# Calculated values of lattice parameter c and elastic constant C44 for crystals of the WC type

The following table gives calculated values of the lattice parameter c and elastic constant C44 for 8 crystals of the WC type. All calculations were carried out with MACE-MPA-0 in MACE 0.3.16.

```
crystal  c (Å)  C44 (GPa)
CaEu     6.467       7.52
AgMo     4.935      37.43
NbCu     4.640      20.61
CoAg     4.598      34.65
TaCu     4.594      23.06
CoPt     4.278      77.92
HfFe     3.933      41.02
WN       2.872     190.24
```

In most cases, a crystal with a higher elastic constant C44 than another had a smaller lattice parameter c. This did not hold for AgMo and TaCu. The elastic constant C44 of AgMo was higher (37.43 GPa against 23.06 GPa), while its lattice parameter c was larger (4.935 Å against 4.594 Å). Among the crystals of the table, CaEu had the largest lattice parameter c, at 6.467 Å, and WN the smallest, at 2.872 Å.